Volume per atom and density of crystals of space group I4/mcm

Listed here are 8 crystals of space group I4/mcm with their volume per atom and density, calculated with MACE-MPA-0 in MACE. The column for mean atomic mass is derived from the formula alone.

| crystal | volume per atom (Å³) | mean atomic mass (u) | density (g/cm³) |
|---|---|---|---|
| ScAlO3 | 9.57 | 24 | 4.2 |
| CsAgF3 | 18.58 | 60 | 5.3 |
| InAgI2 | 35.05 | 119 | 5.6 |
| LaAlO3 | 11.16 | 43 | 6.4 |
| HfCdO3 | 13.03 | 68 | 8.6 |
| CuRh2 | 13.74 | 90 | 10.8 |
| CuRu2 | 13.28 | 89 | 11.1 |
| RhPb2 | 22.86 | 172 | 12.5 |

The volume per atom ranges from 9.57 Å³ for ScAlO3 to 35.05 Å³ for InAgI2. The volume per atom and the mean atomic mass tend to rise together.

The tendency does not hold for CsAgF3 and CuRu2. Although the volume per atom of CsAgF3 is larger (18.58 Å³ against 13.28 Å³), its mean atomic mass is lower (60 u against 89 u). The 3 crystals that contain oxygen have a mean volume per atom of 11.25 Å³. The others have a mean of 20.70 Å³.